## Crystals of space group I-4m2: shear modulus, elastic constant C13 and Debye temperature

This table contains calculated shear modulus, elastic constant C13 and Debye temperature for 14 crystals of space group I-4m2. Method: SevenNet-l3i5. Program: SevenNet. The mean atomic mass is not a calculated result. It follows from the chemical formula.

| crystal | mean atomic mass (u) | shear modulus (GPa) | C13 (GPa) | elastic Debye temperature (K) |
|---|---|---|---|---|
| CoNiPt2 | 126.9 | 74.63 | 207.16 | 307.54 |
| WMoC | 97.3 | 77.11 | 170.85 | 353.09 |
| Hf2NbAlN4 | 66.6 | 86.22 | 158.47 | 440.93 |
| Ta2Mo2CN | 96.6 | 81.60 | 149.15 | 365.71 |
| Zr2TiSiO8 | 32.2 | 65.35 | 137.62 | 559.87 |
| NbAlO4 | 30.6 | 57.74 | 124.90 | 538.64 |
| ZnCd2S3 | 64.4 | 17.98 | 51.96 | 233.54 |
| AlGa2As3 | 65.2 | 29.51 | 47.97 | 294.27 |
| Al2GaSbAs2 | 65.9 | 26.81 | 46.22 | 283.56 |
| ZnCd2Se2S | 80.0 | 16.61 | 44.39 | 204.43 |
| Cd2HgSe2S | 102.6 | 14.15 | 41.67 | 169.42 |
| In3SbP2 | 88.0 | 23.77 | 34.86 | 235.43 |
| ZnCd2Te3 | 112.2 | 14.08 | 32.24 | 165.30 |
| CdHg4Te5 | 155.3 | 12.02 | 29.19 | 131.65 |

Crystals with a higher shear modulus tend to have a higher elastic constant C13. The tendency does not hold in every case. Compare Hf2NbAlN4 and CoNiPt2: the former has the higher shear modulus (86.22 GPa against 74.63 GPa), but its elastic constant C13 is lower (158.47 GPa against 207.16 GPa). The shear modulus is highest for Hf2NbAlN4 (86.22 GPa) and lowest for CdHg4Te5 (12.02 GPa). The 5 crystals that contain cadmium have a mean shear modulus of 14.97 GPa, the remaining ones a mean of 58.08 GPa.